The table below gives the minimum direct gaps of 9 crystals that contain hafnium, calculated with TASK in GPAW. The crystal structures were relaxed beforehand with PBE, a different method from the one used for the values here. Of the quantities tabulated, only the mean atomic mass is obtained from the formula rather than calculated.

```
crystal             mean atomic mass (u)  minimum direct gap (eV)
HfO2 (P4_2/nmc)                     70.2                      6.1
HfO2 (P2_1/c)                       70.2                      5.5
HfO2 (I4_1/amd)                     70.2                      6.1
Ba2SrHf3O9 (P-3m1)                  69.4                      5.2
Hf4SeS7 (R3m)                       84.8                      1.4
Sr2HfTiO6 (Fm-3m)                   49.8                      3.4
HfSnO4 (Cmmm)                       60.2                      3.7
Ba2HfO4 (I4/mmm)                    73.9                      5.0
Zr2HfSiO8 (I-4m2)                   43.1                      5.7
```

The mean atomic mass and the minimum direct gap do not appear to be related in any consistent way here.